### Calculated outward shift of the neighbours and maximum shift of a host atom of silicon vacancies in crystals that contain tin

The outward shift of the neighbours and maximum shift of a host atom of 6 silicon vacancies in crystals that contain tin are listed below. They were computed with the unnamed code, using PBE.

\begin{tabular}{lrrrr}
\hline
crystal & crystal structure & defect & mean outward shift of neighbours (Å) & max. shift of a host atom (Å) \\
\hline
Si3SnO8 & Immm & Si vacancy (4-fold site), cell of 35 atoms & 0.163 & 0.2 \\
SnSiO4 & P-42\_1m & Si vacancy, cell of 23 atoms & 0.148 & 0.2 \\
Si3Sn & P-4m2 & Si vacancy (next to 4 Si), cell of 31 atoms & -0.364 & 0.4 \\
Si4Ge3Sn & P3m1 & Si vacancy (next to 4 Si), cell of 31 atoms & -0.029 & 0.4 \\
Si14GeSn & P-4m2 & Si vacancy (site 1 of 4), cell of 63 atoms & -0.355 & 1.2 \\
SiGe5Sn2 & R3m & Si vacancy, cell of 31 atoms & -0.470 & 1.9 \\
\hline
\end{tabular}

The maximum shift of a host atom and the outward shift of the neighbours tend to move in opposite directions. Where the maximum shift of a host atom is larger, the outward shift of the neighbours is mostly smaller. The tendency fails for the Si vacancy in Si14GeSn and the Si vacancy in Si3Sn. Of the two, the Si vacancy in Si14GeSn has the larger maximum shift of a host atom, with 1.2 Å against 0.4 Å. But the outward shift of the neighbours of the Si vacancy in Si14GeSn is larger: -0.355 Å against -0.364 Å.